**Calculated mean nearest-neighbour distance and surface energy of films with (110) faces that contain sulfur**

Below are mean nearest-neighbour distance and surface energy of 14 films with (110) faces that contain sulfur, all computed with PET-OMAD-S using UPET.

| crystal | crystal structure | film | mean nearest-neighbour distance (Å) | surface energy (J/m²) |
|---|---|---|---|---|
| ZnS(110) | zinc blende | 7.6 Å | 2.2653 | 0.502 |
| TaAgS3(110) | Cmcm | 6.5 Å | 2.4112 | 0.881 |
| ReTeS(110) | F-43m | 8.8 Å | 2.4298 | 1.223 |
| Pb2SeS(110) | P4mm | 18.4 Å | 2.8312 | 0.210 |
| ZrSnS4(110) | Imma | 5.1 Å | 2.4356 | 0.413 |
| NaLaS2(110) | I4_1/amd | 6.1 Å | 2.7631 | 0.720 |
| YPbPS(110) | P4/mmm | 11.5 Å | 2.7829 | 0.481 |
| CaS(110) | rock salt | 10.0 Å | 2.7476 | 1.007 |
| Pb5Se3S2(110) | C2/m | 8.2 Å | 2.7542 | 0.426 |
| PbS(110) | rock salt | 14.6 Å | 2.8463 | 0.498 |
| SrS(110) | rock salt | 12.8 Å | 2.8965 | 0.883 |
| CuInS2(110) | I-42d | 5.8 Å | 2.2723 | 0.451 |
| CdS(110) | zinc blende | 8.4 Å | 2.4681 | 0.413 |
| NbS2(110) | rutile | 8.5 Å | 2.3570 | 0.438 |

Here the surface energy and the mean nearest-neighbour distance are not clearly related. ReTeS(110) shows the highest surface energy here (1.223 J/m²), while Pb2SeS(110) shows the lowest (0.210 J/m²).